**Densities of states near the Fermi level across crystals that contain selenium**

Here are 13 crystals that contain selenium with their densities of states near the Fermi level. These values come from MS2 calculations run in VASP. The crystal structures were relaxed beforehand with PBE+D3(BJ), not with the method used for these values. The mean atomic mass column needs no calculation at all, since the formula fixes it.

| crystal | structure | mean atomic mass (u) | DOS within 0.2 eV of the Fermi level (states/eV per atom) |
|---|---|---|---|
| WSnSe3S | P3m1 | 95.25 | 0.32 |
| VPt2Te2Se4 | P-3m1 | 112.47 | 0.34 |
| PtSe2 | CdI2 type | 117.67 | 0.19 |
| VSbSe4 | P-6m2 | 81.43 | 0.32 |
| RuSe2 | P6_3/mmc | 86.34 | 0.78 |
| ReSeS | R3m | 99.08 | 0.68 |
| TiWSe3S | P3m1 | 83.45 | 0.14 |
| ReWSe3S | P3m1 | 106.50 | 0.46 |
| TiSe2 | CdI2 type | 68.60 | 0.25 |
| TaPtSe2S2 | P-3m1 | 99.68 | 0.32 |
| Sn2Se3S | P3m1 | 84.40 | 0.36 |
| ReMoSeS3 | P3m1 | 76.22 | 0.40 |
| VBiSe4 | P-6m2 | 95.97 | 0.45 |

The density of states near the Fermi level ranges from 0.14 states/eV per atom for TiWSe3S up to 0.78 states/eV per atom for RuSe2. Sorting by mean atomic mass doesn't put the density of states near the Fermi level values in any recognisable order for this table.